## A table of titanium-doped crystals that contain sulfur with their distance to the site's neighbours, change in volume per atom, maximum gap near the Fermi level and maximum atomic spin moment

For 6 titanium-doped crystals that contain sulfur, the distance to the site's neighbours, change in volume per atom, maximum gap near the Fermi level and maximum atomic spin moment given below were calculated with r2SCAN using the unnamed plane-wave code.

| crystal | crystal structure | defect | mean distance to neighbours (Å) | change in volume (%) | max. gap near the Fermi level (eV) | max. spin moment of an atom (μB) |
|---|---|---|---|---|---|---|
| ZnS | wurtzite | Ti-doped, cell of 36 atoms | 2.440 | 1.12 | 2.006 | 1.492 |
| ScIn3S6 | R3 | Ti-doped, cell of 40 atoms | 2.515 | -0.93 | 1.472 | 0.708 |
| InCd2AgS4 | I-42m | Ti-doped, cell of 40 atoms | 2.364 | -0.77 | 1.256 | 0.809 |
| Sc2S3 | Fddd | Ti-doped, cell of 40 atoms | 2.511 | -0.78 | 0.926 | 0.713 |
| Zn2AlCuS4 | I-42m | Ti-doped, cell of 40 atoms | 2.359 | 0.66 | 0.780 | 0.827 |
| In2CS | P3m1 | Ti-doped, +1% biaxial strain in the (0001) plane, cell of 36 atoms | 1.941 | -0.76 | 0.230 | 0.539 |

The maximum gap near the Fermi level ranges from 0.230 eV for Ti-doped In2CS to 2.006 eV for Ti-doped ZnS. Crystals with a larger maximum gap near the Fermi level mostly have a larger distance to the site's neighbours as well. For Ti-doped ZnS and Ti-doped ScIn3S6, the maximum gap near the Fermi level is 2.006 eV and 1.472 eV, and the distance to the site's neighbours is 2.440 Å and 2.515 Å. Here the crystal with the larger maximum gap near the Fermi level has the smaller distance to the site's neighbours, against the tendency.